**Calculated densities of states near the Fermi level for crystals with the cubic perovskite structure that contain oxygen**

This entry records densities of states near the Fermi level of 10 crystals with the cubic perovskite structure that contain oxygen. The values were calculated with PBEsol, using FLEUR MaX-R8.1. Before these calculations, the structures had been relaxed with r2SCAN. The mean atomic mass was derived from the formula alone.

| crystal | mean atomic mass (u) | DOS within 0.2 eV of the Fermi level (states/eV per atom) |
|---|---|---|
| CaWO3 | 54.4 | 0.33 |
| SrNbO3 | 45.7 | 0.24 |
| BaTaO3 | 73.3 | 0.24 |
| BaGeO3 | 51.6 | 0.19 |
| BaRuO3 | 57.3 | 0.62 |
| BaPbO3 | 78.5 | 0.40 |
| BaNbO3 | 55.6 | 0.25 |
| CdTiO3 | 41.7 | 0.02 |
| BaMoO3 | 56.3 | 0.38 |
| CrPbO3 | 61.4 | 0.60 |

In most pairs of crystals, the one with the higher density of states near the Fermi level also had the higher mean atomic mass. The comparison of BaMoO3 with BaTaO3 ran the other way. With 0.38 states/eV per atom against 0.24 states/eV per atom, BaMoO3 had the higher density of states near the Fermi level, yet its mean atomic mass of 56.3 u was lower than the 73.3 u of BaTaO3.